**Worked example: minimum optical phonon frequency, band gap and maximum zone-centre phonon frequency without LO shift of crystals that contain oxygen**

Here we look at 7 crystals that contain oxygen. For each one, the minimum optical phonon frequency, band gap and maximum zone-centre phonon frequency without LO shift were calculated with LDA, using SIESTA 5.4.2.

```
crystal,structure,min. optical phonon at Γ (cm⁻¹),band gap (eV),"max. phonon at Γ, no LO shift (cm⁻¹)"
K2TaBiO6,P4/mmm,-73.5,0.00,748.12
ZnSn3O4,R3m,38.2,1.05,534.91
LiScBi2O7,C2,42.8,0.66,617.25
Mg2ZnCdO4,P4/mmm,117.4,0.34,587.57
ZrNbO4,P2_1,136.7,0.00,727.05
CuPdO2,R-3m,153.0,0.00,638.58
SiO2,CdI2 type,565.8,6.31,853.27
```

For these crystals, the minimum optical phonon frequency and the band gap do not appear to be related in any clear way.

Keep in mind that LDA tends to give band gaps smaller than those measured. A word on reading the table: phonon frequencies listed as negative are really imaginary frequencies. Whenever one appears, the structure is not stable in this form.